Below are the minimum direct gap and effective electron mass of 14 crystals of two elements. Each value comes from an r2SCAN calculation carried out in Quantum ESPRESSO 7.5. The calculations use crystal structures that had already been relaxed with another method, PBE.

| crystal | minimum direct gap (eV) | electron mass (mₑ) |
|---|---|---|
| SiO2 (C222_1) | 6.103 | 0.545 |
| BaCl2 (fluorite) | 6.095 | 0.404 |
| Al2O3 (Pnnm) | 3.915 | 0.443 |
| MgH2 (rutile) | 5.227 | 0.493 |
| ZrO2 (P4_2/nmc) | 4.725 | 0.853 |
| Rb2O (R-3m) | 0.707 | 0.356 |
| AuBr (I4_1/amd) | 2.244 | 0.833 |
| RbBr (rock salt) | 4.664 | 0.386 |
| LaCl3 (P6_3/m) | 5.080 | 1.314 |
| Cs2O (R-3m) | 1.226 | 0.416 |
| K2O (antifluorite) | 2.433 | 0.401 |
| MgO (rock salt) | 5.287 | 0.347 |
| CsH (CsCl type) | 3.177 | 0.388 |
| SiC (zinc blende) | 5.055 | 0.290 |

At 1.314 mₑ, the effective electron mass of LaCl3 is the largest in the table. At the other end stands SiC, whose effective electron mass of 0.290 mₑ is the smallest. Knowing the effective electron mass of one of these crystals tells us little about its minimum direct gap.